# Results for the formation energy, density, effective electron mass and effective hole mass of crystals that contain phosphorus

Using VASP 6.6.1 and PBEsol, we determined the formation energy, density, effective electron mass and effective hole mass of 8 crystals that contain phosphorus. The table summarizes these results. It should be kept in mind that such calculations did not determine whether each of these crystals can be made, as some are purely hypothetical.

| crystal | structure | formation energy (eV/atom) | density (g/cm³) | electron mass (mₑ) | hole mass (mₑ) |
|---|---|---|---|---|---|
| TiCoP | half-Heusler | -1.0987 | 5.85 | 0.58 | 1.383 |
| Al7InP8 | R3m | -0.5160 | 2.72 | 0.33 | 0.393 |
| Al6Sb3AsP2 | Pmm2 | -0.2704 | 3.68 | 0.25 | 0.235 |
| Li4Zn4SbP3 | P-43m | -0.4634 | 4.21 | 0.12 | 0.163 |
| Al4In2As5P | Cm | -0.3511 | 4.27 | 0.10 | 0.220 |
| AlGaIn2P4 | R3m | -0.3146 | 4.10 | 0.10 | 0.215 |
| Al4In3As4P3 | R3m | -0.3283 | 4.18 | 0.08 | 0.231 |
| MgSnSbP | I2_12_12_1 | -0.1604 | 4.22 | 0.07 | 0.144 |

Of the crystals listed, TiCoP had the largest effective hole mass (1.383 mₑ) and MgSnSbP the smallest (0.144 mₑ). Across the table, the effective hole mass and the effective electron mass mostly increased together. One deviation concerned Al4In3As4P3 and Li4Zn4SbP3. Although Al4In3As4P3 had the larger effective hole mass, with 0.231 mₑ against 0.163 mₑ, its effective electron mass (0.08 mₑ) was smaller than that of Li4Zn4SbP3 (0.12 mₑ).